## Computed density and volume per atom for crystals of space group I-4

Using PBEsol in VASP, we computed the density and volume per atom of 9 crystals of space group I-4. The table summarizes what came out. Do not count the mean atomic mass among the computed results. It is fixed by the formula.

```
crystal	density (g/cm³)	volume per atom (Å³)	mean atomic mass (u)
Ga2CdS4	4.073	22.1	54
LiFePO4	3.138	11.9	23
Zr2NbAlO8	5.654	10.5	36
CuAgHgSnSe4	6.500	25.8	101
VAlTe4	5.253	31.0	98
MgCd4O5	6.015	15.3	55
Zn4SnO5	5.874	13.0	46
Cu2ZnSnSe4	5.730	22.7	78
InCuSn2P4	4.855	23.1	67
```

The largest volume per atom in the table belongs to VAlTe4, and the smallest volume per atom belongs to Zr2NbAlO8. In most rows, a higher mean atomic mass is paired with a larger volume per atom. Treat this as a tendency, not a rule. When Zr2NbAlO8 and LiFePO4 are compared, the tendency is reversed: Zr2NbAlO8 has the higher mean atomic mass, 36 u against 23 u, yet its volume per atom is smaller, 10.5 Å³ against 11.9 Å³. For the 4 crystals that contain oxygen, the mean volume per atom comes to 12.7 Å³. For all others it comes to 24.9 Å³.